### Crystals that contain fluorine and their calculated minimum direct gap and mean nearest-neighbour distance

In this exercise we examine 8 crystals that contain fluorine. The table reports their minimum direct gap and mean nearest-neighbour distance, each calculated with LDA+U as implemented in SIESTA.

| crystal | minimum direct gap (eV) | mean nearest-neighbour distance (Å) |
|---|---|---|
| BaAgSF (P4/nmm) | 1.57 | 2.61 |
| BaCuSF (P4/nmm) | 1.90 | 2.48 |
| Ti2BrN2F (Pmm2) | 1.09 | 2.10 |
| MnF2 (rutile) | 3.31 | 2.07 |
| ZnF2 (rutile) | 3.90 | 1.99 |
| FeF2 (rutile) | 2.30 | 1.98 |
| MgF2 (rutile) | 6.84 | 1.97 |
| NiF2 (rutile) | 3.61 | 1.96 |

The mean nearest-neighbour distance and the minimum direct gap tend to move in opposite directions: where the mean nearest-neighbour distance is larger, the minimum direct gap is mostly smaller. Consider, as a counterexample, BaAgSF and Ti2BrN2F. The mean nearest-neighbour distance is 2.61 Å for BaAgSF and 2.10 Å for Ti2BrN2F, whereas the minimum direct gap is 1.57 eV and 1.09 eV, so the minimum direct gap of BaAgSF is larger despite its larger mean nearest-neighbour distance. The mean nearest-neighbour distance is largest for BaAgSF, which reaches 2.61 Å, and smallest for NiF2, which has 1.96 Å. The crystals ZnF2 and MgF2 have nearly the same mean nearest-neighbour distance (1.99 Å and 1.97 Å) but clearly different minimum direct gaps (3.90 eV and 6.84 eV).